A table of Fermi velocity and density of states near the Fermi level for crystals with the antifluorite structure

Here we have calculated the Fermi velocity and density of states near the Fermi level for 7 crystals with the antifluorite structure, using PBE as the method and CP2K as the program, and collected the results in a table. For these calculations we started from crystal structures that had been relaxed with PBEsol. The mean atomic mass in the table is not a result of the calculations. It follows directly from the chemical formula.

```
crystal,mean atomic mass (u),mean Fermi velocity (×10⁵ m/s),DOS within 0.2 eV of the Fermi level (states/eV per atom)
In2Pt,141.6,11.46,0.375
Ta2Ni,140.2,3.35,1.179
Ga2Pt,111.5,10.59,0.382
Al2Pt,83.0,9.89,0.393
Pd2Si,80.3,5.54,0.580
Fe2Ni,56.8,2.84,1.055
V2Ni,53.5,2.41,1.790
```

In most cases, the crystal with the higher density of states near the Fermi level of a pair is also the one whose Fermi velocity is lower, so one property tends to fall as the other rises. The comparison of Ta2Ni with Fe2Ni goes against the trend. Although Ta2Ni has the higher density of states near the Fermi level of the two, 1.179 states/eV per atom rather than 1.055 states/eV per atom, its Fermi velocity is higher: 3.35 ×10⁵ m/s against 2.84 ×10⁵ m/s. Reading down the column, we find that the density of states near the Fermi level is highest for V2Ni, at 1.790 states/eV per atom, and lowest for In2Pt, at 0.375 states/eV per atom.